**A table of crystals of space group P4/mmm with their maximum zone-centre phonon frequency without LO shift, shear modulus and formation energy**

The table below lists the maximum zone-centre phonon frequency without LO shift, shear modulus and formation energy of 8 crystals of space group P4/mmm, all calculated with MACE-MPA-0 in MACE.

| crystal | max. phonon at Γ, no LO shift (cm⁻¹) | shear modulus (GPa) | formation energy (eV/atom) |
|---|---|---|---|
| CsPbI2Cl | 96.0 | 7 | -1.323 |
| Cs2LiInI6 | 166.2 | 5 | -1.176 |
| InNi2Cu | 222.7 | 60 | -0.056 |
| CrFe2CoNi8 | 262.2 | 106 | -0.039 |
| CaTiSeO2 | 386.7 | 57 | -2.366 |
| Hf5CrN6 | 582.0 | 112 | -1.585 |
| Ni8CN | 597.3 | 81 | 0.105 |
| Ba2HfRuO6 | 645.3 | 82 | -2.696 |

If we compare two crystals, the one with the higher maximum zone-centre phonon frequency without LO shift will in most cases also have the higher shear modulus. Ni8CN and CrFe2CoNi8 go against this. Although Ni8CN has the higher maximum zone-centre phonon frequency without LO shift of the two (597.3 cm⁻¹ and 262.2 cm⁻¹), its shear modulus of 81 GPa is lower than the 106 GPa of CrFe2CoNi8. Of all the crystals in the table, Hf5CrN6 has the highest shear modulus, 112 GPa, and Cs2LiInI6 the lowest, 5 GPa.